**Crystals of two elements compared by mean nearest-neighbour distance, Fermi velocity, density and maximum atomic spin moment**

The table below gives the calculated mean nearest-neighbour distance, Fermi velocity, density and maximum atomic spin moment of 6 crystals of two elements, obtained with revPBE in VASP 6.6.1.

| crystal | structure | mean nearest-neighbour distance (Å) | mean Fermi velocity (×10⁵ m/s) | density (g/cm³) | max. spin moment of an atom (μB) |
|---|---|---|---|---|---|
| FeNi | CsCl type | 2.49 | 2.481 | 8.02 | 2.8 |
| Mn3Fe | Cu3Au type | 2.48 | 2.919 | 8.51 | 0.2 |
| CoAg | WC type | 2.74 | 3.690 | 9.22 | 1.9 |
| Ni3Pd | Fm-3m | 2.53 | 2.413 | 9.40 | 0.7 |
| AgRu | WC type | 2.76 | 3.842 | 10.76 | 1.1 |
| Ni3Pt | Fm-3m | 2.54 | 2.321 | 12.28 | 0.6 |

At the top end, Ni3Pt reaches a density of 12.28 g/cm³, and at the bottom end FeNi has 8.02 g/cm³. On the whole, the density is higher where the mean nearest-neighbour distance is larger. Not every pair fits. FeNi has a mean nearest-neighbour distance of 2.49 Å and Mn3Fe one of 2.48 Å, yet the density of FeNi (8.02 g/cm³) is lower than that of Mn3Fe (8.51 g/cm³). Ni3Pd and Ni3Pt have nearly the same mean nearest-neighbour distance (2.53 Å and 2.54 Å) but clearly different densities (9.40 g/cm³ and 12.28 g/cm³).